**Indium-doped crystals that contain sulfur: calculated distance to the site's neighbours, change in volume per atom and maximum gap near the Fermi level**

Calculated distance to the site's neighbours, change in volume per atom and maximum gap near the Fermi level are given below for 13 indium-doped crystals that contain sulfur. All values were obtained with r2SCAN using the unnamed code.

```
crystal,crystal structure,defect,mean distance to neighbours (Å),change in volume (%),max. gap near the Fermi level (eV)
AlAg2BS4,I-4,"In-doped, cell of 40 atoms",2.4372,4.057,2.323
BaBBiS4,P-1,"In-doped, cell of 42 atoms",2.4468,1.219,1.948
AgGaS2,I-42d,"In-doped, cell of 32 atoms",2.4644,1.709,1.457
GeS2,Fdd2,"In-doped, cell of 36 atoms",2.4718,-3.928,2.667
Zn2Cd2SeS3,R3m,"In-doped, cell of 32 atoms",2.5597,1.165,1.320
Zn2Cd3S5,Cm,"In-doped, cell of 30 atoms",2.5718,1.266,1.635
PdS,P4_2/m,"In-doped, cell of 32 atoms",2.5806,2.251,0.241
BeCd3Se2S2,Cmm2,"In-doped, cell of 32 atoms",2.6309,4.258,1.429
Zn4SeS3,P-43m,"In-doped, cell of 32 atoms",2.6338,2.454,1.551
SrSnS3,Pnma,"In-doped, cell of 40 atoms",2.6397,-0.038,0.950
MgZnCd2TeS3,Pm,"In-doped, cell of 32 atoms",2.6890,1.155,1.370
SnPbTeS,R3m,"In-doped, cell of 28 atoms",2.9849,-2.909,0.306
MgPb5Se4S2,C2/m,"In-doped, cell of 48 atoms",3.0175,-0.513,0.618
```

On the whole, the distance to the site's neighbours tends to be smaller where the maximum gap near the Fermi level is larger. In-doped Zn4SeS3 does not follow this pattern: its maximum gap near the Fermi level is larger than that of In-doped Zn2Cd2SeS3 (1.551 eV against 1.320 eV), yet its distance to the site's neighbours is larger (2.6338 Å against 2.5597 Å).

The same departure is seen for In-doped MgZnCd2TeS3 relative to In-doped PdS, where In-doped MgZnCd2TeS3 has the larger maximum gap near the Fermi level (1.370 eV against 0.241 eV) and yet a distance to the site's neighbours that is larger (2.6890 Å versus 2.5806 Å). The maximum gap near the Fermi level is largest for In-doped GeS2, at 2.667 eV, and smallest for In-doped PdS, at 0.241 eV.